Calculations with PBE+U in VASP 6.6.1 were carried out for 8 crystals of space group P4/mbm that contain fluorine. The table gives the resulting formation energy, volume per atom and net spin moment per atom. Unlike the other columns, the mean atomic mass is not obtained from the calculations but from the composition.

<table>
<tr><th>crystal</th><th>formation energy (eV/atom)</th><th>volume per atom (Å³)</th><th>mean atomic mass (u)</th><th>net moment per atom (μB)</th></tr>
<tr><td>Na3VF7</td><td>-2.98</td><td>14.0</td><td>22.99</td><td>0.091</td></tr>
<tr><td>RbNa2FeF5</td><td>-2.74</td><td>15.8</td><td>31.36</td><td>0.444</td></tr>
<tr><td>RbCrF4</td><td>-3.10</td><td>16.0</td><td>35.58</td><td>0.000</td></tr>
<tr><td>Rb2KVF7</td><td>-3.11</td><td>18.4</td><td>35.81</td><td>0.091</td></tr>
<tr><td>Rb2KNiF5</td><td>-2.58</td><td>19.9</td><td>40.41</td><td>0.222</td></tr>
<tr><td>CsTl2FeF5</td><td>-2.36</td><td>21.5</td><td>76.94</td><td>0.444</td></tr>
<tr><td>CsRb2MnF5</td><td>-2.86</td><td>22.0</td><td>50.42</td><td>0.556</td></tr>
<tr><td>Cs3MnF5</td><td>-2.85</td><td>24.7</td><td>60.96</td><td>0.556</td></tr>
</table>

Crystals with a larger volume per atom tend to have a larger net spin moment per atom as well. The tendency does not hold for Rb2KVF7 and RbNa2FeF5. Although the volume per atom of Rb2KVF7 is larger (18.4 Å³, compared with 15.8 Å³), its net spin moment per atom of 0.091 μB is smaller than the 0.444 μB of RbNa2FeF5.

A similar volume per atom does not imply a similar net spin moment per atom: RbNa2FeF5 (15.8 Å³) and RbCrF4 (16.0 Å³) have values of the net spin moment per atom of 0.444 μB and 0.000 μB. The 3 crystals that contain caesium have a mean net spin moment per atom of 0.519 μB, the remaining ones a mean of 0.170 μB. Not all of the crystals considered need be obtainable in practice. Calculations of this kind do not decide the matter, and some exist only on paper.